The table below lists the electron affinity, surface energy relative to the bulk and H2 and ionisation energy of 7 films that contain silicon, all of which I calculated with PBEsol in the unnamed code.

```
crystal          crystal structure              film  electron affinity (eV)  surface energy against bulk and H2 (J/m²)  ionisation energy (eV)
SiGe2Sn(100)                Pmn2_1  10.3 Å, H-capped                   3.603                                       0.29                   4.461
SiSn(010)                       Cm   4.2 Å, H-capped                   3.167                                       0.26                   4.922
SiGe(110)              zinc blende  15.7 Å, H-capped                   3.623                                       0.25                   4.392
Si2Ge3Sn(11-20)               P3m1   6.1 Å, H-capped                   3.278                                       0.22                   4.673
Si2GeSn(11-20)                P3m1   8.1 Å, H-capped                   3.358                                       0.20                   4.719
Si3Sn(11-20)                  P3m1   4.0 Å, H-capped                   2.824                                       0.17                   5.490
Si5C(100)                    I-4m2   7.1 Å, H-capped                   3.991                                      -0.30                   4.032
```

The surface energy relative to the bulk and H2 and the electron affinity do not seem to be related in any clear way here. The 4 crystals that contain germanium have a mean surface energy relative to the bulk and H2 of 0.24 J/m², while the others have a mean of 0.04 J/m². I found the highest surface energy relative to the bulk and H2 for SiGe2Sn(100), at 0.29 J/m², while the lowest belongs to Si5C(100), at -0.30 J/m².